### A table of maximum shift of a host atom and defect formation energy for point defects in crystals that contain phosphorus

The 20 point defects in crystals that contain phosphorus in the following table are characterised by their maximum shift of a host atom and defect formation energy, each value being the result of a calculation with PBEsol in VASP 6.6.1.

```
crystal       crystal structure                                                      defect  max. shift of a host atom (Å)  defect formation energy (eV)
Al4As3P                    Pmm2                                 P vacancy, cell of 31 atoms                          0.322                           4.1
In4SbAs2P                  Pmm2                          Sb-on-P antisite, cell of 32 atoms                          0.200                           0.4
GaInP2                      R3m                          P-on-In antisite, cell of 28 atoms                          0.247                           1.7
Al2Ga2SbAs2P               Fmm2                                Ga vacancy, cell of 31 atoms                          0.626                           3.1
Al6AsP5                      Pm                  Al vacancy (site 2 of 6), cell of 23 atoms                          0.106                           4.8
Ga3In3AsP5                 P3m1                   P vacancy (site 4 of 5), cell of 35 atoms                          0.383                           2.3
Al2B3PN4                     Cm                   N vacancy (next to 4 B), cell of 29 atoms                          0.340                           4.7
Li16TaNbP8O                  R3                  Li vacancy (site 3 of 8), cell of 26 atoms                          0.391                           2.2
In6AsP5                    C222                   P vacancy (site 2 of 3), cell of 23 atoms                          0.429                           2.4
Al5SbAs3P                    Cm                  As vacancy (site 1 of 3), cell of 29 atoms                          0.752                           3.7
Al2In2AsP3                   Pm         Al vacancy (next to 1 As and 3 P), cell of 31 atoms                          2.163                           3.0
Al3In2P5                   Imm2           In-on-Al antisite (site 1 of 2), cell of 30 atoms                          0.148                           0.8
B2PN                         Cm                   P vacancy (site 2 of 3), cell of 35 atoms                          0.422                           2.6
Al2Ga3InP6                 Pmm2           In-on-Ga antisite (site 2 of 2), cell of 24 atoms                          0.144                           0.4
Al6InAs2P5                 Imm2  P-on-As antisite (next to 2 Al and 2 In), cell of 28 atoms                          0.064                          -0.2
AlGa2P3                   I-4m2         P vacancy (next to 2 Al and 2 Ga), cell of 29 atoms                          0.355                           3.8
ScAl2P3                   P-6m2                                Al vacancy, cell of 23 atoms                          0.167                           3.2
TaNb3P4                      C2                          P-on-Ta antisite, cell of 32 atoms                          0.073                           4.3
Al3BAs2P2                  P3m1         As vacancy (next to 1 Al and 3 B), cell of 31 atoms                          1.077                           2.0
AlGaIn2P4                  P3m1         P vacancy (next to 3 Al and 1 In), cell of 31 atoms                          0.748                           3.4
```

The defect formation energy and the maximum shift of a host atom of these crystals do not appear to be related in any clear way.